Below are calculated values of the mean nearest-neighbour distance, formation energy and density for 11 crystals of space group R3, obtained with TPSS in VASP 6.6.1.

| crystal | mean nearest-neighbour distance (Å) | formation energy (eV/atom) | density (g/cm³) |
|---|---|---|---|
| Sc2GaInO6 | 2.0321 | -2.655 | 5.3 |
| AlB5N6 | 1.5975 | -1.076 | 3.4 |
| AlIn5N6 | 2.0554 | -0.143 | 6.4 |
| Al4CuPt3 | 2.5656 | -0.836 | 10.9 |
| Al4NiPt3 | 2.5196 | -0.922 | 11.1 |
| Al4Pt3Rh | 2.5662 | -0.994 | 11.4 |
| Nb2V3WC3 | 2.0766 | -0.436 | 8.4 |
| AlGa5N6 | 1.9319 | -0.677 | 5.6 |
| Zr3Si3N8 | 1.8127 | -1.144 | 4.7 |
| NbV3W2C3 | 2.0616 | -0.394 | 10.1 |
| Hf3Si3N8 | 1.8068 | -1.190 | 7.4 |

Of all the crystals listed, Al4Pt3Rh has the largest mean nearest-neighbour distance (2.5662 Å) and AlB5N6 the smallest (1.5975 Å). As a rule, though not in every case, the crystals with a higher density are also those with a larger mean nearest-neighbour distance. Hf3Si3N8 and Sc2GaInO6 go against this tendency: with a density of 7.4 g/cm³, Hf3Si3N8 exceeds Sc2GaInO6 (5.3 g/cm³) in this respect, yet its mean nearest-neighbour distance, 1.8068 Å, is smaller than that of Sc2GaInO6, 2.0321 Å.